Calculated mean nearest-neighbour distances for crystals of space group Cm

This table holds calculated mean nearest-neighbour distances for 8 crystals of space group Cm. The method is PET-OMat-S, and the program is UPET. The mean atomic mass is not a calculated result. It follows from the formula.

```
crystal         mean nearest-neighbour distance (Å)  mean atomic mass (u)
Al3In3Sb4As2                                   2.66                  88.5
Sr3Zr3Co2Ni2                                   2.62                  77.2
PtGeSb2TeSe4                                   2.59                 106.1
Al5In3Sb4As2P2                                 2.55                  73.6
AlGa5In2As8                                    2.51                  75.3
Si4GeSn                                        2.41                  50.6
Si8Ge3Sn                                       2.40                  46.8
Si8Ge2SnC                                      2.25                  41.7
```

The mean nearest-neighbour distance ranges from 2.25 Å for Si8Ge2SnC up to 2.66 Å for Al3In3Sb4As2. Crystals with a larger mean nearest-neighbour distance mostly have a higher mean atomic mass too. PtGeSb2TeSe4 and Al3In3Sb4As2 are one counterexample. The mean nearest-neighbour distance of Al3In3Sb4As2 (2.66 Å) is larger than that of PtGeSb2TeSe4 (2.59 Å), but the mean atomic mass of Al3In3Sb4As2 (88.5 u) is lower than that of PtGeSb2TeSe4 (106.1 u).